**Values of maximum atomic spin moment and gap between filled and empty levels calculated for point defects in crystals that contain titanium**

Calculated values of maximum atomic spin moment and gap between filled and empty levels for 12 point defects in crystals that contain titanium are collected in the table. All calculations used PBE and were run in VASP 6.6.1. All structures were first relaxed with PBEsol and then used for these calculations.

| crystal | crystal structure | defect | max. spin moment of an atom (μB) | gap between filled and empty levels (eV) |
|---|---|---|---|---|
| BaTiO3 | R3m | Ba vacancy, cell of 34 atoms | 0.11 | 0.000 |
| Hf2TiVO8 | Pm | Cl-doped, cell of 24 atoms | 1.60 | 0.162 |
| TiSiC2 | P3m1 | N-doped, cell of 48 atoms | 0.13 | 0.000 |
| TiSi2O6 | C222 | Ta-doped, cell of 36 atoms | 0.58 | 0.817 |
| PbTiO3 | Pmm2 | N-doped, +0.75% biaxial strain in the (100) plane, cell of 30 atoms | 0.35 | 0.000 |
| ZrHf2TiO8 | P-42m | Ta-doped, cell of 48 atoms | 0.41 | 0.048 |
| Ba2ZrTiO6 | Fm-3m | V-doped, cell of 40 atoms | 0.81 | 0.044 |
| Sc2Ti2O7 | C2/m | 16.7% Pb | 0.24 | 0.111 |
| SrTiO3 | Amm2 | Bi-doped, cell of 30 atoms | 0.20 | 0.000 |
| HfTi3O8 | Cmmm | 6.25% N | 0.45 | 0.363 |
| Hf3TiO8 | P-43m | Ta-doped, cell of 48 atoms | 0.30 | 0.000 |
| TiPN3 | Amm2 | P vacancy, cell of 29 atoms | 0.35 | 0.096 |

Crystals with a larger maximum atomic spin moment tend to have a larger gap between filled and empty levels as well. One departure from this trend concerns V-doped Ba2ZrTiO6 and Sc2Ti2O7 with 16.7% Pb. Although the maximum atomic spin moment of V-doped Ba2ZrTiO6 is larger (0.81 μB versus 0.24 μB), its gap between filled and empty levels is smaller (0.044 eV versus 0.111 eV). The same irregularity appears for Cl-doped Hf2TiVO8 relative to Ta-doped TiSi2O6: a larger maximum atomic spin moment of 1.60 μB, compared with 0.58 μB, goes with a smaller gap between filled and empty levels of 0.162 eV, compared with 0.817 eV.